Net spin moment per atom and density for crystals that contain cobalt

We calculated the net spin moment per atom and density for 7 crystals that contain cobalt with PBE in the unnamed code, and the results are listed below. Volumes from PBE tend to be a little larger than measured ones, which makes the densities a little too low.

| crystal | structure | net moment per atom (μB) | density (g/cm³) |
|---|---|---|---|
| CoSnPF | P4/mmm | 0.508 | 5.35 |
| AlCoAgO3 | Imm2 | 0.503 | 5.89 |
| Fe3Co2Ni | P4/mmm | 2.103 | 8.24 |
| Fe4Co3 | R-3m | 2.160 | 8.26 |
| Co3NiSiGe | Pm | 0.285 | 8.29 |
| Mn2Fe2CoNiPt2 | C2/m | 1.927 | 11.45 |
| MnCo2Ni2Pt2Ru | P4/mmm | 1.119 | 12.60 |

The highest density belongs to MnCo2Ni2Pt2Ru (12.60 g/cm³), and the lowest to CoSnPF (5.35 g/cm³). If you compare the density with the net spin moment per atom, no clear pattern shows up in this table. Fe3Co2Ni and Co3NiSiGe are close in density, 8.24 g/cm³ against 8.29 g/cm³, yet they differ clearly in net spin moment per atom, 2.103 μB against 0.285 μB. If you take only the 4 crystals that contain nickel, their density averages 10.14 g/cm³, compared with 6.50 g/cm³ for the rest.